### Crystals of space group Fmmm that contain mercury and their computed lattice parameter a and formation energy

This table covers 7 crystals of space group Fmmm that contain mercury. The columns give lattice parameter a and formation energy, calculated with PBEsol using VASP.

| crystal | a (Å) | formation energy (eV/atom) |
|---|---|---|
| MnHg2Pb2 | 6.40 | 0.218 |
| HgSi4 | 4.81 | 0.282 |
| MnGa2Hg2 | 5.90 | 0.034 |
| MnHg2Sn2 | 6.10 | 0.066 |
| MnHg2Ge2 | 5.78 | 0.067 |
| Hg2TeS | 7.32 | 0.119 |
| HgBi2 | 5.73 | 0.034 |

The largest lattice parameter a belongs to Hg2TeS. The smallest belongs to HgSi4. Knowing the lattice parameter a of a crystal here says little about its formation energy. In the series MnHg2Ge2 5.78 Å, MnHg2Sn2 6.10 Å, MnHg2Pb2 6.40 Å, one element moves down a group. The lattice parameter a rises at each step.